For 20 crystals that contain niobium, densities of states near the Fermi level were computed with SIESTA at the AM05 level and are collected below. The structures used here come from relaxations with PBE. The formula alone determines the mean atomic mass listed in the table.

| crystal | structure | DOS within 0.2 eV of the Fermi level (states/eV per atom) | mean atomic mass (u) |
|---|---|---|---|
| NbVO4 | Cmmm | 0.61 | 35 |
| TiNbC2 | R-3m | 0.32 | 41 |
| Sr2TiNbO6 | P4/mmm | 0.20 | 41 |
| NbCrC2 | R-3m | 0.62 | 42 |
| NbVCN | P3m1 | 0.67 | 42 |
| Ti2Nb3N5 | R-3m | 0.45 | 44 |
| BaCaNb2O6 | Amm2 | 0.26 | 46 |
| ZrTiNb2N4 | C2/m | 0.34 | 48 |
| NbCrMo2N4 | P2/m | 0.55 | 49 |
| NbC | rock salt | 0.37 | 52 |
| NbMoN2 | P-6m2 | 0.46 | 54 |
| NbMoN2 | P3m1 | 0.33 | 54 |
| Nb4CS2N | P-3m1 | 0.54 | 58 |
| NbNiSi | P4_2/mmc | 1.04 | 60 |
| Nb2C | CdI2 type | 0.47 | 66 |
| NbWC2 | R-3m | 0.43 | 75 |
| TaNbMoP3 | R3 | 0.41 | 77 |
| Hf2TaNbC4 | C2/m | 0.30 | 85 |
| Ta2Nb4C3 | C2/m | 0.35 | 86 |
| NbMo2 | I4/mmm | 0.48 | 95 |

Across the set, density of states near the Fermi level spans 0.20 states/eV per atom (Sr2TiNbO6) to 1.04 states/eV per atom (NbNiSi). In this set, mean atomic mass and density of states near the Fermi level appear unrelated. Among the 4 crystals that contain titanium, the mean density of states near the Fermi level is 0.33 states/eV per atom. For all others it is 0.49 states/eV per atom.